**Point defects in crystals that contain indium and their calculated defect formation energy, maximum shift of a host atom, density of states near the Fermi level and outward shift of the neighbours**

Here we collect 6 point defects in crystals that contain indium together with their defect formation energy, maximum shift of a host atom, density of states near the Fermi level and outward shift of the neighbours. Every value was calculated with PBEsol, using Quantum ESPRESSO.

```json
[
  {"crystal": "Zr2InC", "crystal structure": "P6_3/mmc", "defect": "Zr vacancy, cell of 31 atoms", "defect formation energy (eV)": 5.662, "max. shift of a host atom (Å)": 0.126, "DOS within 0.4 eV of the Fermi level (states/eV per atom)": 0.5, "mean outward shift of neighbours (Å)": 0.125},
  {"crystal": "Hf2InC", "crystal structure": "P6_3/mmc", "defect": "C vacancy, cell of 31 atoms", "defect formation energy (eV)": 3.524, "max. shift of a host atom (Å)": 0.067, "DOS within 0.4 eV of the Fermi level (states/eV per atom)": 0.4, "mean outward shift of neighbours (Å)": 0.066},
  {"crystal": "CaIn2", "crystal structure": "P6_3/mmc", "defect": "Ca-on-In antisite, cell of 36 atoms", "defect formation energy (eV)": 2.953, "max. shift of a host atom (Å)": 0.131, "DOS within 0.4 eV of the Fermi level (states/eV per atom)": 0.3, "mean outward shift of neighbours (Å)": 0.029},
  {"crystal": "Cr6InSi", "crystal structure": "Pm-3", "defect": "In vacancy, cell of 31 atoms", "defect formation energy (eV)": 1.830, "max. shift of a host atom (Å)": 0.155, "DOS within 0.4 eV of the Fermi level (states/eV per atom)": 0.8, "mean outward shift of neighbours (Å)": -0.155},
  {"crystal": "GaInAsN", "crystal structure": "P3m1", "defect": "As vacancy, cell of 35 atoms", "defect formation energy (eV)": 1.763, "max. shift of a host atom (Å)": 0.368, "DOS within 0.4 eV of the Fermi level (states/eV per atom)": 0.1, "mean outward shift of neighbours (Å)": -0.176},
  {"crystal": "InAg3", "crystal structure": "P-3m1", "defect": "In-on-Ag antisite (next to 12 Ag), cell of 36 atoms", "defect formation energy (eV)": -0.431, "max. shift of a host atom (Å)": 0.030, "DOS within 0.4 eV of the Fermi level (states/eV per atom)": 0.3, "mean outward shift of neighbours (Å)": 0.025}
]
```

As a rule of thumb, a higher defect formation energy goes with a larger outward shift of the neighbours in this table, with some exceptions. The In vacancy in Cr6InSi and the In-on-Ag antisite in InAg3 go against this. Although the In vacancy in Cr6InSi has the higher defect formation energy of the two (1.830 eV and -0.431 eV), its outward shift of the neighbours of -0.155 Å is smaller than the 0.025 Å of the In-on-Ag antisite in InAg3.